## Crystals that contain rhenium: calculated formation energy and net spin moment per atom

Calculated values of the formation energy and net spin moment per atom are presented for 14 crystals that contain rhenium. The calculations were carried out with VASP at the PBE level. Unlike the other columns, the mean atomic mass is determined by the formula and not by calculation.

| crystal | structure | mean atomic mass (u) | formation energy (eV/atom) | net moment per atom (μB) |
|---|---|---|---|---|
| Mn3In4Ni8Re | Pm-3m | 80.0 | -0.01 | 0.78 |
| YbMnReSb2 | P3m1 | 131.5 | -0.01 | 0.47 |
| Ni2ReSn | Heusler | 105.6 | 0.29 | 0.39 |
| Rb2ReF6 | P-3m1 | 52.3 | -2.49 | 0.33 |
| FeCoNiRe | Pmmm | 89.9 | 0.10 | 0.28 |
| Cr2Re5W8 | P4_2/mnm | 167.1 | 0.11 | 0.17 |
| Sr2CdReO6 | Fm-3m | 57.0 | -2.00 | 0.10 |
| Ba2ZnReO6 | Fm-3m | 62.2 | -2.15 | 0.10 |
| VRe7Si13Ge | Cm | 81.5 | -0.34 | 0.03 |
| Ga3Ni8Re4Ge | R-3m | 93.5 | 0.15 | 0.00 |
| V3Re2B | P4_132 | 89.3 | -0.16 | 0.00 |
| Hf9FeRe4 | P6_3/mmc | 171.9 | -0.31 | 0.00 |
| Zr2CrRe2B6 | C2/c | 61.1 | -0.54 | 0.00 |
| V3Re2C | P4_132 | 89.5 | -0.19 | 0.00 |

Comparison of the net spin moment per atom with the formation energy reveals no consistent trend across these crystals.